**Calculated band gaps for crystals that contain aluminium**

Calculated values of band gaps follow for 14 crystals that contain aluminium. Method: LDA. Program: GPAW. The input structures had already been relaxed using r2SCAN. Note on the mass column: it is taken from the formula and was not calculated.

\begin{tabular}{lrrr}
\hline
crystal & structure & mean atomic mass (u) & band gap (eV) \\
\hline
AlGa2InSb4 & Cm & 96 & 0.00 \\
Cr2AlGe & P6\_3/mmc & 51 & 0.00 \\
NbAlRu2 & P4/mmm & 81 & 0.00 \\
AlGa3BiAs3 & Amm2 & 84 & 0.00 \\
TiAlPt & P6\_3/mmc & 90 & 0.00 \\
Al3AuAs2Se2 & P-4m2 & 73 & 0.35 \\
AlIn3As2P2 & Pmm2 & 73 & 0.35 \\
Sc6AlGaN8 & C2 & 30 & 0.39 \\
AlInAs2 & Pmn2\_1 & 73 & 0.44 \\
TiAl2PbO6 & P4/mmm & 41 & 0.47 \\
ZnAl2SnN4 & Pm & 37 & 0.85 \\
ZrAl2PbO6 & I-42m & 45 & 1.90 \\
LuAl2InO6 & R3 & 44 & 2.79 \\
LaLuAl2O6 & P2\_1/c & 46 & 3.21 \\
\hline
\end{tabular}

Crystals with a higher mean atomic mass mostly have a smaller band gap. Compare LaLuAl2O6 and Sc6AlGaN8. Mean atomic mass: 46 u and 30 u. Band gap: 3.21 eV and 0.39 eV. So LaLuAl2O6 has the higher mean atomic mass but the larger band gap. Whether each of these crystals can actually be made is not shown by these calculations. Some are known only on paper.